## Calculated work function, density of states near the Fermi level and mean nearest-neighbour distance of films with (100) faces that contain silicon

We report here the work function, density of states near the Fermi level and mean nearest-neighbour distance of 9 films with (100) faces that contain silicon, each calculated with PBE in SIESTA 5.4.2.

\begin{tabular}{lrrrrr}
\hline
crystal & crystal structure & film & work function (eV) & DOS within 0.2 eV of the Fermi level (states/eV per atom) & mean nearest-neighbour distance (Å) \\
\hline
BaSr2Si3(100) & – & 8 Å, Sr at the surface & 2.5 & 0.71 & 2.89 \\
NiPtSi2(100) & Pmn2\_1 & 10.6 Å & 4.7 & 0.38 & 2.34 \\
Ti2Ga3Si3(100) & – & 8 Å, Si at the surface & 4.2 & 0.47 & 2.63 \\
Ti2SiGe3(100) & C2 & 6.4 Å & 4.1 & 0.69 & 2.60 \\
Ni4PtSi2Ge(100) & – & 9 Å, Pt at the surface & 4.9 & 0.54 & 2.35 \\
NiIrSi2(100) & Pmn2\_1 & 3.5 Å & 4.4 & 0.70 & 2.26 \\
Ni2SiGe(100) & – & 9 Å, Ge at the surface & 4.5 & 0.39 & 2.35 \\
LaTiSi2(100) & Pmn2\_1 & 9.3 Å & 2.9 & 0.78 & 2.62 \\
LaYNi4Si4(100) & – & 8 Å, Y at the surface & 4.0 & 0.70 & 2.41 \\
\hline
\end{tabular}

- Across the table, work function and density of states near the Fermi level broadly move in opposite directions.
- For Ni4PtSi2Ge(100) and Ni2SiGe(100), the trend does not hold: the work function is 4.9 eV for Ni4PtSi2Ge(100) and 4.5 eV for Ni2SiGe(100), whereas the density of states near the Fermi level is 0.54 states/eV per atom and 0.39 states/eV per atom, respectively, so the density of states near the Fermi level of Ni4PtSi2Ge(100) is higher.
- Averaged over the 5 crystals that contain nickel, the work function is 4.5 eV. The remaining ones average 3.4 eV.
- Of all entries, Ni4PtSi2Ge(100) has the largest work function (4.9 eV) and BaSr2Si3(100) the smallest (2.5 eV).